Calculated volume per atom and Fermi velocity of crystals of two elements

The volume per atom and Fermi velocity given here for 13 crystals of two elements are results of rev-vdW-DF2 calculations run in VASP 6.6.1.

| crystal | structure | volume per atom (Å³) | mean Fermi velocity (×10⁵ m/s) |
|---|---|---|---|
| NiO2 | Fmmm | 12.6 | 1.9 |
| FeSe | rock salt | 16.4 | 2.4 |
| BaGa2 | P6/mmm | 28.5 | 3.0 |
| CoGe | CsCl type | 12.5 | 3.2 |
| MoTe2 | CdI2 type | 25.5 | 3.3 |
| CoRh | WC type | 12.5 | 3.3 |
| ThLa | CsCl type | 33.1 | 3.4 |
| GeSe | zinc blende | 31.3 | 3.7 |
| AlNi | P-3m1 | 12.9 | 3.8 |
| HfCo | CsCl type | 15.2 | 3.8 |
| NiHg2 | P4/mmm | 19.7 | 5.6 |
| MoN | rock salt | 10.1 | 6.0 |
| HgBr | rock salt | 29.1 | 6.2 |

HgBr has the highest Fermi velocity in the set, 6.2 ×10⁵ m/s, while NiO2 has the lowest Fermi velocity, 1.9 ×10⁵ m/s. Sorting by the Fermi velocity gives no clear order in the volume per atom.